Crystals that contain tellurium compared by band gap and volume per atom

Below are 13 crystals that contain tellurium with their band gap and volume per atom. The values come from r2SCAN+D3(BJ)-ATM calculations in the unnamed plane-wave code.

```
crystal             band gap (eV)  volume per atom (Å³)
Sc6TeO12 (R-3)               4.35                11.285
Ta5Te2 (I4/mmm)              0.00                21.167
TeH4C9N2 (C2/m)              0.00                11.009
TiTe (WC type)               0.00                20.893
GaInGe2Te6 (P312)            0.53                31.217
GeBiTe3 (P-31m)              0.59                34.440
Zn4TeSe3 (P3m1)              1.08                23.888
ZnCdTeSe (Pmm2)              1.05                28.252
LiPTeO6 (Imma)               2.64                11.433
GaSbTeSe2 (R3m)              0.00                26.075
LiAlTe2 (Amm2)               0.00                26.614
Mg2Zn2CdTe5 (Imm2)           1.99                31.452
La4Te3N2 (Pnnm)              0.97                29.890
```

No consistent trend connects the volume per atom with the band gap in the table.